# Table of change in volume per atom and distance to the site's neighbours for point defects in crystals that contain germanium

I calculated the change in volume per atom and distance to the site's neighbours of 11 point defects in crystals that contain germanium with PBE, using GPAW, and collect the results in the table below.

| crystal | crystal structure | defect | change in volume (%) | mean distance to neighbours (Å) |
|---|---|---|---|---|
| Mo3Ge | Pm-3n | Sn-doped, cell of 32 atoms | 1.3 | 2.836 |
| Zr2SiGeO8 | I-4 | Ta-doped, cell of 48 atoms | -0.5 | 2.185 |
| Si4GeC3 | P-43m | B-doped, cell of 32 atoms | 0.8 | 2.073 |
| SiGe2Sn | P3m1 | In-doped, cell of 36 atoms | 1.3 | 2.668 |
| Co4SiGe3 | R3 | Sb-doped, cell of 32 atoms | 2.7 | 2.731 |
| W5Si8Ge2 | C2/m | 20% Ta | 1.5 | 2.677 |
| SiGe5 | Cm | In-doped, +1.5% biaxial strain in the (11-20) plane, cell of 24 atoms | 1.2 | 2.610 |
| GeSn | zinc blende | 12.5% As | 1.5 | 2.755 |
| Si6GeSn | P-42m | As-doped, cell of 32 atoms | -0.2 | 2.478 |
| ZnGeSeC | R3m | Cl-doped, cell of 28 atoms | 0.4 | 2.522 |
| W3MoSi7Ge | Amm2 | Hf-doped, cell of 24 atoms | 2.1 | 2.690 |

The distance to the site's neighbours and the change in volume per atom broadly go together in this table. A larger distance to the site's neighbours usually comes with a larger change in volume per atom. An exception is Sn-doped Mo3Ge: its distance to the site's neighbours of 2.836 Å is larger than that of Hf-doped W3MoSi7Ge (2.690 Å), but its change in volume per atom is smaller, 1.3 % compared with 2.1 %.

The comparison of As-doped Si6GeSn with B-doped Si4GeC3 runs against the tendency too: the distance to the site's neighbours is larger for As-doped Si6GeSn (2.478 Å) than for B-doped Si4GeC3 (2.073 Å), but the change in volume per atom of As-doped Si6GeSn (-0.2 %) is smaller than the 0.8 % I calculate for B-doped Si4GeC3. I find the largest change in volume per atom for Sb-doped Co4SiGe3 (2.7 %) and the smallest change in volume per atom for Ta-doped Zr2SiGeO8 (-0.5 %).